The table lists volume per atom, band gap and density for 8 crystals that contain silicon, calculated with LAK in VASP. The mean atomic mass is not a calculated result. It follows from the chemical formula.

```
crystal	structure	volume per atom (Å³)	band gap (eV)	mean atomic mass (u)	density (g/cm³)
ZrTiSi2O8	P3	19.4	4.72	26.9	2.3
SiGe	P3m1	22.2	0.99	50.4	3.8
Si3Ge5	P-43m	22.6	0.88	55.9	4.1
Si5Ge3	P3m1	21.7	0.79	44.8	3.4
Si3Sn	Fmm2	25.3	0.57	50.7	3.3
Si2Sn	P3m1	25.5	0.55	58.3	3.8
NiSiGe	half-Heusler	14.7	0.00	53.1	6.0
TiTaSi4	Amm2	14.7	0.00	56.9	6.4
```

Crystals with a larger band gap tend to have a lower mean atomic mass. Against the trend, Si3Ge5, although its band gap (0.88 eV) is larger than that of Si3Sn (0.57 eV), has a mean atomic mass of 55.9 u, which is higher than the 50.7 u of Si3Sn.